For this part of the report, 17 crystals that contain lithium were calculated with PW91 in SIESTA 5.4.2, and their formation energy and Poisson's ratio are given in the table.

```
crystal               formation energy (eV/atom)  Poisson's ratio
Na3LiI4 (P-43m)                          -1.4252            0.475
Na3LiBr4 (P-43m)                         -1.6856            0.449
LiAg (CsCl type)                         -0.2416            0.340
LiLaAg2 (P4/mmm)                         -0.1263            0.326
LiNbO3 (R3c)                             -2.6801            0.319
NaLiNb2O6 (R3)                           -2.7078            0.317
Li2InNi (F-43m)                          -0.1843            0.311
NaLiS (half-Heusler)                     -1.2241            0.310
Li4H3IO3 (P2_1/m)                        -1.6652            0.310
LiZnAlF6 (P312)                          -3.1368            0.292
Li4ZrTi3 (I4mm)                           0.1068            0.286
Li2TaNbO6 (R3)                           -2.7550            0.282
Li2ZrTi (Imma)                            0.1044            0.280
Li2TiWO6 (R3)                            -2.5642            0.277
Li4Zr3Ti (I4mm)                           0.0991            0.276
LiBiTe2 (R-3m)                           -0.5568            0.244
Li2MgPb (P6_3/mmc)                       -0.2392            0.201
```

Of all the crystals in the table, Na3LiI4 had the highest Poisson's ratio (0.475), and Li2MgPb had the lowest Poisson's ratio (0.201). Within this set of crystals, formation energy and Poisson's ratio showed no clear connection.